The following table gives calculated effective hole mass and effective electron mass for 18 crystals that contain gallium. The calculations used PBE and were carried out in CP2K 2026.2. The structures used here were first relaxed with PBEsol. The tabulated values were then calculated on those fixed structures.

| crystal | structure | hole mass (mₑ) | electron mass (mₑ) |
|---|---|---|---|
| ScAl2GaO6 | R3 | 2.250 | 0.460 |
| YGa2InO6 | P-3m1 | 1.984 | 0.297 |
| AlGa2InO6 | P-3m1 | 1.673 | 0.245 |
| AlGaB2O6 | R32 | 1.357 | 0.709 |
| TaGaC2 | P6_3mc | 0.937 | 0.419 |
| ScAlGaInSe6 | R3 | 0.733 | 0.284 |
| GaAlN2 | P-4m2 | 0.516 | 0.266 |
| Sc3GaInN5 | Cm | 0.498 | 0.463 |
| CaGaTlN2 | Cm | 0.421 | 0.122 |
| Sc6AlGaN8 | P3m1 | 0.374 | 0.539 |
| YScGaN3 | Cmmm | 0.365 | 0.241 |
| Sc5GaN6 | P-6m2 | 0.314 | 0.530 |
| Ga4In3P7 | R3m | 0.213 | 0.096 |
| Ga5As2P3 | Imm2 | 0.163 | 0.077 |
| GaAlAs2 | P3m1 | 0.160 | 0.068 |
| Al4GaInSb6 | P3m1 | 0.153 | 0.063 |
| Ga2AsP | P-4m2 | 0.144 | 0.071 |
| Ga5SbAs2P2 | I-4m2 | 0.108 | 0.047 |

The table shows a positive tendency between effective hole mass and effective electron mass. A larger effective hole mass mostly comes with a larger effective electron mass. A counterexample: AlGa2InO6 (effective hole mass 1.673 mₑ, effective electron mass 0.245 mₑ) and Sc6AlGaN8 (effective hole mass 0.374 mₑ, effective electron mass 0.539 mₑ). The effective hole mass of AlGa2InO6 is larger, yet its effective electron mass is smaller.

Calculations of this kind do not tell us whether all of these crystals can be made, and some of them exist only on paper.